### Electron affinity and minimum direct gap of films that contain niobium

For 9 films that contain niobium, the electron affinity and minimum direct gap were calculated with PBEsol, using CP2K. The results are gathered in the table below. The crystal structures were relaxed beforehand with r2SCAN, a different method from the one used for these values.

| crystal | crystal structure | film | electron affinity (eV) | minimum direct gap (eV) |
|---|---|---|---|---|
| YNbO4(010) | C2/c | 10.9 Å | 3.70 | 3.5 |
| NbAlO4(001) | C2/m | 18.5 Å | 3.75 | 3.3 |
| ScNbO4(001) | P2/c | 10.1 Å | 3.83 | 3.0 |
| TaNbO5(010) | P2_1/m | 7.7 Å | 4.16 | 2.8 |
| NbSi3C4(11-20) | R3m | 6.3 Å | 4.31 | 0.3 |
| LiNbO3(11-20) | R3c | 7.7 Å | 4.38 | 2.9 |
| Nb2O5(010) | Pmmn | 12.9 Å | 4.61 | 2.2 |
| NbVO5(010) | Cm | 5.5 Å | 4.93 | 1.9 |
| MgTaNbO6(100) | P-42_1m | 9.5 Å | 5.20 | 2.8 |

The electron affinity and the minimum direct gap tend to move in opposite directions: where the electron affinity is larger, the minimum direct gap is mostly smaller. We should not read too much into this tendency. For MgTaNbO6(100) the electron affinity is 5.20 eV and for NbSi3C4(11-20) it is 4.31 eV, so MgTaNbO6(100) has the larger electron affinity. Its minimum direct gap, however, is larger, at 2.8 eV against 0.3 eV.